Each row of the table below is one of 11 elemental crystals. The columns give the density and volume per atom, which we calculated with PBEsol+D3(BJ)+ATM in GPAW 26.7.0.

| crystal | structure | density (g/cm³) | volume per atom (Å³) |
|---|---|---|---|
| Ta | hcp | 16.99 | 17.69 |
| Hf | P6/mmm | 14.23 | 20.83 |
| Rh | hcp | 12.71 | 13.44 |
| Ag | hcp | 11.06 | 16.19 |
| Cu | P6_3/mmc | 9.48 | 11.13 |
| Pb | diamond | 8.75 | 39.33 |
| Sn | I4_1/amd | 7.69 | 25.63 |
| Sb | Pm-3m | 7.29 | 27.72 |
| I | Cmce | 5.81 | 36.26 |
| Ti | fcc | 5.00 | 15.88 |
| Al | fcc | 2.86 | 15.69 |

Sorting the crystals by density did not put the volume per atom in any clear order. Here we relied on the relation between density, mass and volume. Dividing the mean atomic mass (in u) by the volume per atom (in Å³) and multiplying by 1.6605 gave the density in g/cm³. The largest volume per atom in the table belonged to Pb, with 39.33 Å³, and the smallest to Cu, with 11.13 Å³.